Here we gather the calculated surface energy, density of states near the Fermi level and work function of 14 films that contain aluminium. Every value was obtained with PBE using VASP.

```json
[
  {"crystal": "AlRu(110)", "crystal structure": "CsCl type", "film": "4.2 Å", "surface energy (J/m²)": 2.4, "DOS within 0.2 eV of the Fermi level (states/eV per atom)": 1.562, "work function (eV)": 4.697},
  {"crystal": "Al2CoNi2(010)", "crystal structure": "Imm2", "film": "5.3 Å", "surface energy (J/m²)": 2.0, "DOS within 0.2 eV of the Fermi level (states/eV per atom)": 1.194, "work function (eV)": 4.539},
  {"crystal": "Al2CoNi(110)", "crystal structure": "Pmm2", "film": "4.3 Å", "surface energy (J/m²)": 1.3, "DOS within 0.2 eV of the Fermi level (states/eV per atom)": 0.914, "work function (eV)": 4.551},
  {"crystal": "V2AlC(10-10)", "crystal structure": "P6_3/mmc", "film": "10.1 Å", "surface energy (J/m²)": 3.0, "DOS within 0.2 eV of the Fermi level (states/eV per atom)": 0.806, "work function (eV)": 3.871},
  {"crystal": "Ti2AlC(11-20)", "crystal structure": "P6_3/mmc", "film": "6.1 Å", "surface energy (J/m²)": 2.4, "DOS within 0.2 eV of the Fermi level (states/eV per atom)": 0.768, "work function (eV)": 3.352},
  {"crystal": "AlWBi(100)", "crystal structure": "I4mm", "film": "5.3 Å", "surface energy (J/m²)": 1.0, "DOS within 0.2 eV of the Fermi level (states/eV per atom)": 0.700, "work function (eV)": 3.904},
  {"crystal": "Al2Ni3Sb2(010)", "crystal structure": "Cm", "film": "3.9 Å", "surface energy (J/m²)": 1.1, "DOS within 0.2 eV of the Fermi level (states/eV per atom)": 0.680, "work function (eV)": 4.468},
  {"crystal": "AlGaCo2(110)", "crystal structure": "P4/mmm", "film": "10.1 Å", "surface energy (J/m²)": 1.8, "DOS within 0.2 eV of the Fermi level (states/eV per atom)": 0.646, "work function (eV)": 4.843},
  {"crystal": "AlCo(10-11)", "crystal structure": "R-3m", "film": "4.7 Å", "surface energy (J/m²)": 1.3, "DOS within 0.2 eV of the Fermi level (states/eV per atom)": 0.623, "work function (eV)": 4.480},
  {"crystal": "AlCu2Mo(110)", "crystal structure": "P4/mmm", "film": "7.9 Å", "surface energy (J/m²)": 1.6, "DOS within 0.2 eV of the Fermi level (states/eV per atom)": 0.480, "work function (eV)": 4.426},
  {"crystal": "Al3PtIr(11-20)", "crystal structure": "P3m1", "film": "6.3 Å", "surface energy (J/m²)": 1.5, "DOS within 0.2 eV of the Fermi level (states/eV per atom)": 0.449, "work function (eV)": 4.742},
  {"crystal": "Al2AgPd(110)", "crystal structure": "Heusler", "film": "6.6 Å", "surface energy (J/m²)": 0.9, "DOS within 0.2 eV of the Fermi level (states/eV per atom)": 0.382, "work function (eV)": 4.669},
  {"crystal": "Al5Ni2Cu3(110)", "crystal structure": "P4/mmm", "film": "4.2 Å", "surface energy (J/m²)": 1.2, "DOS within 0.2 eV of the Fermi level (states/eV per atom)": 0.381, "work function (eV)": 4.642},
  {"crystal": "AlSb(100)", "crystal structure": "I-4m2", "film": "5.5 Å", "surface energy (J/m²)": 0.2, "DOS within 0.2 eV of the Fermi level (states/eV per atom)": 0.318, "work function (eV)": 4.120}
]
```

The density of states near the Fermi level ranges from 0.318 states/eV per atom for AlSb(100) up to 1.562 states/eV per atom for AlRu(110), so these two crystals mark the lowest and the highest density of states near the Fermi level in the table. On the whole, the density of states near the Fermi level and the surface energy rise together: where the density of states near the Fermi level is higher, the surface energy is mostly higher too, with some exceptions. A counterexample is provided by AlWBi(100), whose density of states near the Fermi level of 0.700 states/eV per atom is higher than the 0.449 states/eV per atom of Al3PtIr(11-20), while its surface energy (1.0 J/m²) is nevertheless lower than the 1.5 J/m² of Al3PtIr(11-20).